# Calculated volume per atom and effective electron mass of crystals of space group Pmm2 that contain selenium

The table lists the volume per atom and effective electron mass of 7 crystals of space group Pmm2 that contain selenium, calculated with rev-vdW-DF2 in VASP.

```
crystal     volume per atom (Å³)  electron mass (mₑ)
WMo3Te6Se2                 24.22                 0.6
Mo2Te3Se                   24.19                 0.6
W3MoTe6Se2                 24.29                 0.5
W2Te3Se                    24.31                 0.5
W3MoTe2Se6                 21.86                 0.7
NbReW2Se8                  20.73                 0.6
WMoTe3Se                   24.24                 0.6
```

Crystals with a larger volume per atom tend to have a smaller effective electron mass. Compared with NbReW2Se8, W3MoTe2Se6 has a larger volume per atom (21.86 Å³ versus 20.73 Å³) and yet a larger effective electron mass (0.7 mₑ versus 0.6 mₑ). NbReW2Se8 sits at the bottom of the volume per atom range with 20.73 Å³, and W2Te3Se at the top with 24.31 Å³.